Here we turn to 14 crystals that contain arsenic. Their mean nearest-neighbour distance and density, as calculated with rev-vdW-DF2 in VASP, are listed in the table that follows.

```
crystal        structure  mean nearest-neighbour distance (Å)  density (g/cm³)
B8AsN7              Fmm2                                1.497              2.7
AlBAs2              Amm2                                2.062              3.6
Ga2B3SbAs6          P3m1                                2.269              5.8
ScNi6AsP3          P-6m2                                2.315              6.9
Fe2AsPSe6             Cm                                2.325              5.6
Al3AsSeS2             Cm                                2.336              3.4
Ga4As              P-43m                                2.515              5.3
AlAs           rock salt                                2.648              4.6
InAs         zinc blende                                2.664              5.4
NbAsI              P-6m2                                2.734              7.0
Sb4As2Te3Se           Cm                                2.743              6.3
Pb4As2Te2S5         R-3m                                2.891              6.8
ThScAs2           P4/mmm                                2.894              7.2
ThAs           rock salt                                2.995              9.5
```

In the table, ThAs has the largest mean nearest-neighbour distance and B8AsN7 the smallest, with values of 2.995 Å and 1.497 Å respectively. In most cases, a crystal with a higher density also has a larger mean nearest-neighbour distance, though this should be read as a tendency rather than a strict rule. ScNi6AsP3 is one case that doesn't fit. Its density of 6.9 g/cm³ is higher than the 5.4 g/cm³ of InAs. Its mean nearest-neighbour distance of 2.315 Å is smaller than the 2.664 Å of InAs.